For 9 crystals of space group Pm-3m, mean nearest-neighbour distance and longitudinal speed of sound were calculated with PBEsol in the unnamed plane-wave code. The table sums up what came out.

| crystal | mean nearest-neighbour distance (Å) | longitudinal speed of sound (km/s) |
|---|---|---|
| CsRb3H4 | 3.0150 | 2.781 |
| CdPb3Te4 | 3.1699 | 3.108 |
| In4SeS3 | 2.8258 | 3.796 |
| Th3ScAs4 | 2.9341 | 4.454 |
| ZnCd3O4 | 2.3041 | 5.279 |
| Ti3SnC | 2.2719 | 5.967 |
| ScIn3N4 | 2.3051 | 6.612 |
| ZrV3N4 | 2.1136 | 9.038 |
| Ti3NbC4 | 2.1692 | 9.754 |

Sorting by longitudinal speed of sound mostly sorts by mean nearest-neighbour distance in reverse: crystals with a higher longitudinal speed of sound generally show a smaller mean nearest-neighbour distance. CdPb3Te4 goes against this: its longitudinal speed of sound is higher than that of CsRb3H4 (3.108 km/s against 2.781 km/s), yet its mean nearest-neighbour distance is larger (3.1699 Å against 3.0150 Å). The highest longitudinal speed of sound in the table belongs to Ti3NbC4, at 9.754 km/s, and the lowest to CsRb3H4, at 2.781 km/s.